# Computed maximum atomic spin moment and gap between filled and empty levels for point defects in crystals that contain sulfur

Using the unnamed code at the r2SCAN level, we obtained the maximum atomic spin moment and gap between filled and empty levels of 7 point defects in crystals that contain sulfur, as listed below. Structural relaxation had been carried out beforehand with r2SCAN+D3(BJ).

```
crystal      crystal structure                                      defect  max. spin moment of an atom (μB)  gap between filled and empty levels (eV)
SiS2                      Ibam                   V-doped, cell of 36 atoms                               1.0                                       1.0
Sb2S3                     Pnma                  Si-doped, cell of 40 atoms                               0.3                                       0.9
SnS2                 CdI2 type                   B-doped, cell of 27 atoms                               0.3                                       0.1
MoS2                       R3m                  Bi-doped, cell of 36 atoms                               0.2                                       0.0
ZrSnS4                   P-3m1                   V-doped, cell of 24 atoms                               1.1                                       0.0
Ti2Sn3Se4S6               P3m1   S vacancy (site 2 of 6), cell of 44 atoms                               0.5                                       0.0
Mo4Te3S5                  P3m1  Te vacancy (site 1 of 3), cell of 35 atoms                               0.0                                       0.0
```

The maximum atomic spin moment ranges from 0.0 μB for the Te vacancy in Mo4Te3S5 to 1.1 μB for V-doped ZrSnS4. Within this set, the maximum atomic spin moment shows no evident dependence on the gap between filled and empty levels.